The values in the table come from r2SCAN+D3(BJ) calculations in GPAW and give the density of states near the Fermi level and formation energy of 7 crystals that contain phosphorus.

| crystal | structure | DOS within 0.2 eV of the Fermi level (states/eV per atom) | formation energy (eV/atom) |
|---|---|---|---|
| SnP | R3m | 0.038 | 0.015 |
| Hf2P3I3 | Pm | 0.167 | -0.630 |
| Zr2P3I3 | Pm | 0.192 | -0.732 |
| In2B2PN3 | P3m1 | 0.244 | 0.287 |
| AlP | WC type | 0.273 | -0.155 |
| AlP | rock salt | 0.279 | -0.402 |
| VP2S6 | R3 | 0.335 | -0.557 |

We find no clear connection between the density of states near the Fermi level and the formation energy of these crystals. In2B2PN3 has the highest formation energy in the table, 0.287 eV/atom, and Zr2P3I3 has the lowest, -0.732 eV/atom.